Here we compare Young's modulus, Debye temperature and elastic constant C12 for 9 crystals of space group P4/mmm. The values come from calculations with PET-OMat-S, run in UPET.

```
crystal      Young's modulus (GPa)  elastic Debye temperature (K)  C12 (GPa)
Co5Ni2Pt3                   240.07                            392       7.27
K3BaSe2Br                    22.60                            168       9.62
In2CuSn                      25.26                            130      31.01
MnZn2Au                     100.42                            255      64.30
K2ZrWO6                     233.99                            576      65.99
NiPd                        175.29                            355     106.88
Zr2TiNbN4                   326.43                            631     129.84
Zr2AsN                      219.60                            463     145.26
Al5Ni2PtRu2                 210.95                            444     146.24
```

Crystals with a higher Debye temperature mostly have a higher Young's modulus as well. The trend is not strict. Not every crystal fits. Zr2AsN has a higher Debye temperature than Co5Ni2Pt3 (463 K against 392 K), but a lower Young's modulus (219.60 GPa against 240.07 GPa). Group the crystals by whether they contain zirconium. There are 3 that do, with a mean Debye temperature of 557 K. The others have a mean of 291 K.